### Computed outward shift of the neighbours, maximum shift of a host atom and defect formation energy of selected point defects in crystals that contain cadmium

The table below gives the outward shift of the neighbours, maximum shift of a host atom and defect formation energy of 15 point defects in crystals that contain cadmium, all calculated with PET-OMat-S+D3(BJ) in UPET.

```
crystal	crystal structure	defect	mean outward shift of neighbours (Å)	max. shift of a host atom (Å)	defect formation energy (eV)
Mg2Zn3CdO6	R3	Zn vacancy, cell of 23 atoms	0.269	0.3	5.70
Sc2CdO4	spinel	Sc vacancy, cell of 27 atoms	0.248	0.3	13.36
MgZn4Cd3O8	Cm	Zn vacancy (site 1 of 3), cell of 31 atoms	0.205	0.3	5.60
CdSnO3	R32	Sn vacancy, cell of 29 atoms	0.191	0.2	10.59
Cd5Se2S3	R3m	Cd-on-Se antisite (site 1 of 2), cell of 30 atoms	0.166	0.4	3.46
Cd2GeSnO6	R3	Sn-on-Ge antisite, cell of 40 atoms	0.133	0.2	0.03
ZnCdTeSe	R3m	Cd-on-Te antisite, cell of 28 atoms	0.079	0.1	3.24
Cd3HgTe4	Pm	Hg-on-Cd antisite (site 2 of 3), cell of 32 atoms	0.009	0.0	0.55
Zn5CdS6	P3m1	Zn vacancy (site 2 of 5), cell of 35 atoms	-0.105	0.3	3.83
Zn3CdTe2SeS	Cm	Se-on-Te antisite, cell of 32 atoms	-0.132	0.1	-0.54
MgZnCd3Te5	R3m	Zn-on-Cd antisite (site 1 of 3), cell of 30 atoms	-0.145	0.2	-0.06
MnCdS2	R3m	Cd vacancy, cell of 27 atoms	-0.182	0.3	2.27
CdHg2S3	P3m1	Hg vacancy (site 1 of 2), cell of 23 atoms	-0.187	0.2	2.58
Cd3Te2Se	P3m1	Cd vacancy (next to 1 Se and 3 Te), cell of 23 atoms	-0.256	0.3	2.45
ZrCdSb2	P3m1	Sb vacancy (8-fold site), cell of 35 atoms	-0.304	0.8	1.29
```

The defect formation energy is highest for the Sc vacancy in Sc2CdO4 and lowest for the Se-on-Te antisite in Zn3CdTe2SeS, the two values being 13.36 eV and -0.54 eV. A larger outward shift of the neighbours generally goes with a higher defect formation energy in this table, with some exceptions.

One exception is the Sn-on-Ge antisite in Cd2GeSnO6: its outward shift of the neighbours of 0.133 Å is larger than the -0.187 Å of the Hg vacancy in CdHg2S3, but its defect formation energy, 0.03 eV, is lower than that of the Hg vacancy in CdHg2S3, 2.58 eV. The Se-on-Te antisite in Zn3CdTe2SeS and the Cd vacancy in Cd3Te2Se also depart from the tendency: the Se-on-Te antisite in Zn3CdTe2SeS has the larger outward shift of the neighbours (-0.132 Å against -0.256 Å), yet its defect formation energy of -0.54 eV is lower than the 2.45 eV of the Cd vacancy in Cd3Te2Se.